### Table of effective hole mass and Debye temperature for crystals of space group Pm-3m

The table below lists the effective hole mass and Debye temperature of 13 crystals of space group Pm-3m, all calculated with PBEsol in VASP 6.6.1.

| crystal | hole mass (mₑ) | elastic Debye temperature (K) |
|---|---|---|
| Li4ClF3 | 1.2 | 596.04 |
| CaZn3O4 | 0.8 | 554.19 |
| Li4HCl3 | 1.5 | 490.03 |
| Mg3BiH3 | 0.5 | 323.35 |
| Sr3MgSe4 | 0.3 | 281.54 |
| Na4BrCl3 | 1.1 | 279.87 |
| SnPb3F8 | 2.3 | 234.49 |
| K4BrCl3 | 1.5 | 214.45 |
| BaPb3Se4 | 0.1 | 195.31 |
| LiAg3Cl4 | 0.7 | 179.18 |
| Cs3KH4 | 0.6 | 169.91 |
| Rb4BrCl3 | 1.5 | 162.89 |
| K4I3Cl | 1.0 | 145.55 |

Looking at the effective hole mass, the largest value belongs to SnPb3F8 (2.3 mₑ) and the smallest to BaPb3Se4 (0.1 mₑ). The effective hole mass and the Debye temperature do not appear to be related in any systematic way here.